# Crystals that contain strontium: calculated formation energy and Fermi velocity

Calculations with r2SCAN in VASP 6.6.1 provided the formation energy and Fermi velocity of the 16 crystals that contain strontium listed here.

\begin{tabular}{lrr}
\hline
crystal & formation energy (eV/atom) & mean Fermi velocity (×10⁵ m/s) \\
\hline
SrTiO2 (R3m) & -2.426 & 1.959 \\
SrAgO2 (P4/mmm) & -1.702 & 8.421 \\
SrZrPI (R3m) & -1.252 & 1.578 \\
SrHfSb2 (R-3m) & -0.918 & 5.731 \\
SrBi (Cmcm) & -0.862 & 4.310 \\
SrPb (Cmcm) & -0.734 & 5.146 \\
Sr2N (R-3m) & -0.712 & 5.125 \\
SrPd (Cmcm) & -0.608 & 3.373 \\
SrSi2 (P6/mmm) & -0.354 & 6.653 \\
SrGaCu2 (R-3m) & -0.280 & 6.560 \\
SrGaAg2 (R-3m) & -0.269 & 7.297 \\
SrLi2Ga (R-3m) & -0.223 & 4.438 \\
SrMg2Pb (P4/mmm) & -0.111 & 6.818 \\
SrGeCO (P3m1) & 0.112 & 2.013 \\
K3Sr (Cu3Au type) & 0.118 & 5.753 \\
Rb3Sr (Cu3Au type) & 0.132 & 5.172 \\
\hline
\end{tabular}

In this set, SrZrPI has the lowest Fermi velocity, 1.578 ×10⁵ m/s, and SrAgO2 the highest, 8.421 ×10⁵ m/s. For these crystals, the Fermi velocity and the formation energy appear unrelated.